This table contains calculated effective electron mass, volume per atom and density for 10 crystals that contain silicon. Method: PBEsol+U. Program: VASP.

| crystal | electron mass (mₑ) | volume per atom (Å³) | density (g/cm³) |
|---|---|---|---|
| SnSiO4 (F-43m) | 0.5 | 22.4 | 2.61 |
| Mg2SiGeP4 (I-4) | 0.4 | 21.3 | 2.66 |
| MgZnSiGeP4 (I-4) | 0.4 | 20.2 | 3.23 |
| SiGeO4 (F-43m) | 0.5 | 19.3 | 2.36 |
| Zn2SiGeP4 (I-4) | 0.4 | 19.1 | 3.86 |
| ZnSiN2 (P3m1) | 0.3 | 10.2 | 4.95 |
| HfTiSi2O8 (Immm) | 0.8 | 9.7 | 5.85 |
| HfSi2GeO8 (Immm) | 0.4 | 9.4 | 6.37 |
| ZnSiO3 (Imm2) | 0.3 | 8.5 | 5.54 |
| Si3GeO8 (P2/m) | 0.5 | 8.3 | 4.76 |

Si3GeO8 has the smallest volume per atom in the table, at 8.3 Å³. The largest volume per atom, 22.4 Å³, is found for SnSiO4. A higher density mostly goes with a smaller volume per atom in this set. Against the trend, HfTiSi2O8, although its density (5.85 g/cm³) is higher than that of Si3GeO8 (4.76 g/cm³), has a volume per atom of 9.7 Å³, which is larger than the 8.3 Å³ of Si3GeO8. That HfTiSi2O8 is denser than Si3GeO8 despite a larger volume per atom is due to the mean atomic mass, which is 34 u in HfTiSi2O8 and 24 u in Si3GeO8. The 3 crystals that contain phosphorus have a mean volume per atom of 20.2 Å³, the remaining ones a mean of 12.5 Å³.